## Calculated shear modulus and lattice parameter a of crystals with the fcc structure

For 7 crystals with the fcc structure, the shear modulus and lattice parameter a were calculated in UPET at the PET-OMat-S level and are listed in the table.

| crystal | shear modulus (GPa) | a (Å) |
|---|---|---|
| Ir | 214.3 | 3.87 |
| Re | 158.8 | 3.92 |
| Fe | 99.3 | 3.46 |
| Cu | 48.9 | 3.61 |
| Pd | 36.2 | 3.94 |
| Sn | 7.5 | 4.82 |
| Rb | 2.0 | 7.15 |

The highest shear modulus in the table belongs to Ir (214.3 GPa), the lowest to Rb (2.0 GPa). There is a general tendency for the shear modulus to be lower in crystals where the lattice parameter a is larger. An exception appears with Ir, whose lattice parameter a of 3.87 Å exceeds that of Fe (3.46 Å). Its shear modulus, 214.3 GPa, is nevertheless higher than that of Fe, 99.3 GPa. The lattice parameter a hardly separates Re (3.92 Å) from Pd (3.94 Å). The shear modulus does, at 158.8 GPa against 36.2 GPa.